# Crystals of space group Pmm2: density of states near the Fermi level and formation energy

The table lists the density of states near the Fermi level and formation energy of 7 crystals of space group Pmm2. All values were calculated with PBE+D3(BJ) in Quantum ESPRESSO.

| crystal | DOS within 0.2 eV of the Fermi level (states/eV per atom) | formation energy (eV/atom) |
|---|---|---|
| CdGeI2O2 | 0.228 | -0.899 |
| Ga2B2AsN3 | 0.169 | -0.259 |
| Ga2B2SbN3 | 0.128 | -0.179 |
| AlGaP2N4 | 0.127 | 0.025 |
| InB3AsN3 | 0.195 | 0.125 |
| B4SbN3 | 0.291 | 0.129 |
| Ga4As2PN | 0.193 | 0.273 |

Knowing the density of states near the Fermi level of a crystal in this table does not help predict its formation energy. Of all crystals listed, Ga4As2PN has the highest formation energy (0.273 eV/atom). CdGeI2O2 has the lowest formation energy (-0.899 eV/atom).